With optB86b-vdW in VASP, the Fermi velocity, density of states near the Fermi level and lattice parameter a were calculated for 11 crystals of space group I4/mmm. The table collects the results. Unlike the other columns, the mean atomic mass was not calculated but taken from the formula.

\begin{tabular}{lrrrr}
\hline
crystal & mean Fermi velocity (×10⁵ m/s) & DOS within 0.2 eV of the Fermi level (states/eV per atom) & a (Å) & mean atomic mass (u) \\
\hline
AgAu3 & 12.2 & 0.277 & 4.11 & 174.7 \\
TaAl2Cu & 2.7 & 1.089 & 3.79 & 74.6 \\
Pt3Mo & 4.2 & 0.792 & 3.89 & 170.3 \\
MnAu2 & 7.8 & 0.332 & 3.36 & 149.6 \\
AgPt3 & 2.7 & 1.328 & 3.97 & 173.3 \\
Mn3Al & 2.5 & 0.994 & 3.77 & 47.9 \\
ScAu2 & 5.7 & 0.364 & 3.53 & 146.3 \\
ScCu2 & 5.0 & 0.389 & 3.28 & 57.3 \\
NbPt2 & 4.6 & 0.486 & 3.40 & 161.0 \\
In & 14.7 & 0.444 & 3.43 & 114.8 \\
ScAg2 & 5.1 & 0.404 & 3.53 & 86.9 \\
\hline
\end{tabular}

As a tendency, Fermi velocity drops as density of states near the Fermi level grows. Entries with a higher density of states near the Fermi level generally show a lower Fermi velocity. For In and ScAu2 the tendency is reversed: density of states near the Fermi level 0.444 states/eV per atom against 0.364 states/eV per atom, Fermi velocity 14.7 ×10⁵ m/s against 5.7 ×10⁵ m/s, so In has the higher density of states near the Fermi level but the higher Fermi velocity. Of all entries, AgPt3 has the highest density of states near the Fermi level (1.328 states/eV per atom) and AgAu3 the lowest (0.277 states/eV per atom).